**Calculated values of substitution energy and density of states near the Fermi level across niobium-doped crystals that contain cobalt**

Using PBEsol as implemented in the unnamed plane-wave code, we computed the substitution energy and density of states near the Fermi level of 7 niobium-doped crystals that contain cobalt. The table below summarizes these values.

```
crystal    crystal structure                      defect  substitution energy (eV)  DOS within 0.4 eV of the Fermi level (states/eV per atom)
V3Co                   Pm-3n  Nb-doped, cell of 32 atoms                     0.519                                                      1.042
TiCo3             Cu3Au type  Nb-doped, cell of 32 atoms                     0.319                                                      1.334
TiCo2            cubic Laves  Nb-doped, cell of 24 atoms                     0.483                                                      1.408
TaCo3             Cu3Au type  Nb-doped, cell of 32 atoms                     0.280                                                      1.064
Co3W                P6_3/mmc  Nb-doped, cell of 24 atoms                    −0.411                                                      0.843
Co3Mo               P6_3/mmc  Nb-doped, cell of 24 atoms                    −0.529                                                      0.902
ZrTiCoSi2              I-4m2  Nb-doped, cell of 25 atoms                     1.467                                                      0.889
```

Within this table, the substitution energy and the density of states near the Fermi level show no clear relation to each other.